# Change in volume per atom and distance to the site's neighbours of point defects in crystals that contain iridium

This table holds calculated change in volume per atom and distance to the site's neighbours for 15 point defects in crystals that contain iridium. The method is SevenNet-0, the program SevenNet.

| crystal | crystal structure | defect | change in volume (%) | mean distance to neighbours (Å) |
|---|---|---|---|---|
| Ir | fcc | 6.25% Co | −1.515 | 2.71 |
| TaIrO4 | Pmn2_1 | V-doped, cell of 24 atoms | −1.361 | 2.09 |
| IrWO4 | Cmmm | Cr-doped, cell of 24 atoms | −1.355 | 2.04 |
| Lu2AgIrBi2 | R3m | Co-doped, cell of 24 atoms | −1.183 | 2.81 |
| IrO2 | Pa-3 | Fe-doped, cell of 24 atoms | −0.134 | 2.03 |
| Al8Cu3Ir | C222 | 3.12% Zn | 0.064 | 2.99 |
| LaIrGe3 | I4mm | 16.7% Ga | 0.068 | 2.63 |
| Ir3WO8 | R-3 | 6.25% N | 0.133 | 1.91 |
| V3Ir | Pm-3n | Pt-doped, cell of 32 atoms | 0.371 | 2.70 |
| PdPt2IrSi4 | Pm | Al-doped, cell of 32 atoms | 0.378 | 2.65 |
| NbVIr2O8 | Pmmm | F-doped, cell of 24 atoms | 0.764 | 2.18 |
| Cr3Ir | Pm-3n | 12.5% Au | 1.085 | 2.68 |
| IrRu3O8 | R-3 | F-doped, cell of 24 atoms | 1.263 | 2.12 |
| BaIr2B2 | I4/mmm | Cl-doped, cell of 25 atoms | 2.341 | 2.94 |
| Mn3Ir | P6_3/mmc | 8.33% Mo | 3.163 | 2.62 |

Across this table, distance to the site's neighbours and change in volume per atom are not clearly related.